The table lists the longitudinal speed of sound, Young's modulus, density of states near the Fermi level and Poisson's ratio of 7 crystals of two elements. All values come from calculations with rev-vdW-DF2 in CP2K.

<table>
<tr><th>crystal</th><th>structure</th><th>longitudinal speed of sound (km/s)</th><th>Young's modulus (GPa)</th><th>DOS within 0.2 eV of the Fermi level (states/eV per atom)</th><th>Poisson's ratio</th></tr>
<tr><td>BaAl2</td><td>cubic Laves</td><td>4.52</td><td>74</td><td>0.6</td><td>0.2125</td></tr>
<tr><td>Ag3Au</td><td>P4/mmm</td><td>3.54</td><td>86</td><td>0.3</td><td>0.3741</td></tr>
<tr><td>YZn</td><td>CsCl type</td><td>4.37</td><td>86</td><td>1.2</td><td>0.2729</td></tr>
<tr><td>PtGe2</td><td>Pnnm</td><td>4.09</td><td>127</td><td>0.4</td><td>0.3008</td></tr>
<tr><td>TaPd3</td><td>Cu3Au type</td><td>4.67</td><td>157</td><td>1.7</td><td>0.3806</td></tr>
<tr><td>ZrPd3</td><td>Cu3Au type</td><td>5.30</td><td>221</td><td>0.4</td><td>0.3008</td></tr>
<tr><td>NbN</td><td>WC type</td><td>8.66</td><td>526</td><td>0.1</td><td>0.2256</td></tr>
</table>

In most pairs of crystals, the one with the higher longitudinal speed of sound also has the higher Young's modulus. Compared with PtGe2, BaAl2 has a higher longitudinal speed of sound (4.52 km/s against 4.09 km/s) and still a Young's modulus that is lower (74 GPa against 127 GPa). Of all entries, NbN has the highest Young's modulus (526 GPa) and BaAl2 the lowest Young's modulus (74 GPa).